**Table: defect formation energy, maximum gap near the Fermi level, maximum shift of a host atom and outward shift of the neighbours of point defects in crystals that contain caesium**

This table collects calculated defect formation energy, maximum gap near the Fermi level, maximum shift of a host atom and outward shift of the neighbours for 16 point defects in crystals that contain caesium. The calculations used PBE and were carried out in the unnamed plane-wave code.

| crystal | crystal structure | defect | defect formation energy (eV) | max. gap near the Fermi level (eV) | max. shift of a host atom (Å) | mean outward shift of neighbours (Å) |
|---|---|---|---|---|---|---|
| Cs2Rb2BrCl3 | Pmm2 | Cl-on-Br antisite, +0.8% biaxial strain in the (100) plane, cell of 32 atoms | -0.29 | 4.5 | 0.07 | -0.04 |
| Cs2PtCl6 | Fm-3m | Cs vacancy, cell of 35 atoms | 5.38 | 2.0 | 0.07 | 0.06 |
| Cs3TeF | Pm-3m | Te vacancy, cell of 34 atoms | 3.82 | 1.6 | 0.10 | 0.08 |
| Cs2SnI6 | Fm-3m | Sn vacancy, cell of 35 atoms | 4.95 | 0.2 | 0.12 | -0.02 |
| CsRbNi2Cl6 | P-6m2 | Cl vacancy (site 2 of 2), cell of 29 atoms | 1.83 | 0.5 | 0.21 | 0.13 |
| CsInWMoO8 | P3m1 | O vacancy (site 2 of 4), cell of 35 atoms | 4.62 | 2.9 | 0.26 | 0.26 |
| CsHgF3 | P4/mmm | F vacancy (site 1 of 2), +2% biaxial strain in the (001) plane, cell of 29 atoms | 2.83 | 0.6 | 0.29 | 0.02 |
| CsKPdBr4 | Pmmm | Br vacancy, cell of 27 atoms | 1.98 | 1.5 | 0.31 | 0.21 |
| Cs2MnTe2 | Ibam | Te vacancy, cell of 29 atoms | 3.47 | 0.8 | 0.34 | -0.23 |
| CsCu2I3 | Cmcm | I vacancy (4-fold site), cell of 23 atoms | 2.19 | 1.7 | 0.50 | -0.17 |
| CsCu2Br3 | Cmcm | Cu-on-Br antisite (4-fold site), cell of 24 atoms | 2.63 | 1.9 | 0.52 | -0.42 |
| CsLaZnTe3 | Cmcm | Te-on-Zn antisite, cell of 36 atoms | 1.95 | 0.8 | 0.53 | 0.39 |
| Cs2HgPdI6 | I4/mmm | Hg vacancy, cell of 39 atoms | 1.39 | 0.3 | 0.65 | 0.65 |
| Cs4PtIrF12 | P-3m1 | Cs vacancy (site 2 of 2), cell of 35 atoms | 4.39 | 1.7 | 0.65 | 0.10 |
| Cs2Tl2Cl3F3 | R3m | Cl vacancy, cell of 29 atoms | 1.54 | 1.6 | 1.17 | -0.12 |
| CsNaH2O2 | Pm | Na vacancy, cell of 47 atoms | 2.95 | 2.7 | 1.93 | 1.23 |

Across the table, the Cl-on-Br antisite in Cs2Rb2BrCl3 is at the top end of the maximum gap near the Fermi level range with 4.5 eV, and the Sn vacancy in Cs2SnI6 is at the bottom end with 0.2 eV. No consistent trend links the maximum gap near the Fermi level to the defect formation energy across these crystals. Defect energies are given for neutral defects, with atoms exchanged with the pure elements.